For this exercise we take 7 crystals that contain gallium and tabulate their effective hole mass, formation energy, minimum direct gap and volume per atom, values that were calculated with PBEsol using VASP 6.6.1.

```
crystal           hole mass (mₑ)  formation energy (eV/atom)  minimum direct gap (eV)  volume per atom (Å³)
GaInBN3 (Imm2)               0.4                       −0.25                    1.050                 10.43
SrZrGa2O6 (R32)              2.1                       −2.49                    3.270                 11.08
Ga2CdO4 (spinel)             1.5                       −1.74                    1.796                 11.50
AlGaBi2O6 (R3)               1.7                       −1.91                    3.114                 11.51
Ga4InN5 (I-4m2)              0.3                       −0.47                    0.987                 12.12
Ga3AsP2 (P-4m2)              0.2                       −0.37                    1.261                 20.91
Ga2In3P5 (C2)                0.2                       −0.27                    0.973                 23.11
```

The effective hole mass and the volume per atom tend to move in opposite directions: where the effective hole mass is larger, the volume per atom is usually smaller. One exception is AlGaBi2O6 compared with GaInBN3. Its effective hole mass of 1.7 mₑ exceeds the 0.4 mₑ of GaInBN3, while its volume per atom of 11.51 Å³ is larger than the 10.43 Å³ of GaInBN3. Among the crystals, 3 contain oxygen. Their mean volume per atom is 11.36 Å³, against 16.64 Å³ for the others. Of all the crystals in the table, Ga2In3P5 has the largest volume per atom, 23.11 Å³, and GaInBN3 the smallest, 10.43 Å³.